# Calculated elastic constant C11 and volume per atom of crystals that contain aluminium

I calculated the elastic constant C11 and volume per atom of 9 crystals that contain aluminium with PET-OMat-S in UPET and list the results in the table below.

```
crystal            C11 (GPa)  volume per atom (Å³)
Al3Cu2Pt (P4/mmm)      134.5                  13.9
Al2Ni3Cu3 (R-3m)       272.7                  11.8
AlCo2Ru (Heusler)      205.2                  12.5
CaAl2SiPb (P3m1)        69.1                  24.7
ScAl3C3 (P-6m2)        233.9                  13.6
TiAl2Ni3 (P-3m1)       262.6                  12.5
TiTaAl3Ni3 (R3m)       220.8                  13.8
MgAl2Se4 (I-42m)        56.5                  25.8
Al2Ga2InSb5 (R3m)       79.1                  31.4
```

Of all entries, Al2Ga2InSb5 has the largest volume per atom (31.4 Å³) and Al2Ni3Cu3 the smallest (11.8 Å³). In general, the volume per atom is smaller where the elastic constant C11 is higher, although the trend is not strict. An exception is found for ScAl3C3 and AlCo2Ru: the elastic constant C11 of ScAl3C3 is higher (233.9 GPa against 205.2 GPa), yet its volume per atom is larger (13.6 Å³ against 12.5 Å³). Among the crystals, 3 contain nickel. Their mean volume per atom is 12.7 Å³, compared with 20.3 Å³ for the others.